The table lists degree of spin polarisation near the Fermi level, density of states near the Fermi level, net spin moment per atom and Fermi velocity for 6 crystals of four elements. We compute every value with RPBE, running SIESTA. The geometry comes from another method: we relax each crystal structure with PBEsol before computing anything else.

| crystal | structure | degree of spin polarisation (%) | DOS within 0.2 eV of the Fermi level (states/eV per atom) | net moment per atom (μB) | mean Fermi velocity (×10⁵ m/s) |
|---|---|---|---|---|---|
| MnAlFeCo | F-43m | 96 | 1.0 | 0.753 | 0.96 |
| MnAlFePt | F-43m | 77 | 0.6 | 1.016 | 1.56 |
| MnSnPN | P3m1 | 24 | 0.5 | 0.532 | 3.12 |
| MnSnAsN | P3m1 | 6 | 0.3 | 0.708 | 3.49 |
| MnSnBiN | P3m1 | 3 | 0.5 | 0.999 | 3.99 |
| MnFePdSi | F-43m | 70 | 0.4 | 1.244 | 4.58 |

If we compare any two crystals, the one with the higher density of states near the Fermi level most often has the higher degree of spin polarisation near the Fermi level as well. Compare MnSnBiN with MnFePdSi. With 0.5 states/eV per atom against 0.4 states/eV per atom, MnSnBiN has the higher density of states near the Fermi level, yet its degree of spin polarisation near the Fermi level of 3 % comes out lower than the 70 % we find for MnFePdSi. MnAlFeCo has the highest degree of spin polarisation near the Fermi level in the table, 96 %, and MnSnBiN has the lowest, 3 %.